None of the values in this table are measured. The band gaps of these 14 crystals that contain oxygen come from MS2 calculations carried out in GPAW. Before these calculations, the structures had been relaxed with PBE, which is not the method used for the values here. One column is not a result of the calculations at all: the mean atomic mass is given by the formula. These results do not tell us whether each crystal can be made. Some of them exist only as calculations.

| crystal | structure | band gap (eV) | mean atomic mass (u) |
|---|---|---|---|
| TaBiO4 | Cmc2_1 | 2.635 | 76 |
| LaLuO3 | P3m1 | 4.283 | 72 |
| HfO2 | P2_1/c | 4.232 | 70 |
| TaAgO3 | R-3c | 1.924 | 67 |
| ZrTiPb2O6 | I4mm | 2.384 | 65 |
| Sr2PtSO6 | I4/m | 1.749 | 50 |
| SrZrO3 | cubic perovskite | 3.651 | 45 |
| ZnCuO2 | P3m1 | 0.000 | 40 |
| CuO | P4_2/mmc | 0.000 | 40 |
| GeO2 | Pa-3 | 0.909 | 35 |
| CaTiSO2 | P4/mmm | 1.213 | 30 |
| LiGaO2 | Pna2_1 | 3.463 | 27 |
| Na2AlGaO4 | P-3m1 | 1.476 | 26 |
| SiO2 | P3_121 | 6.105 | 20 |

If you look for a link between mean atomic mass and band gap in these data, you will not find a clear one.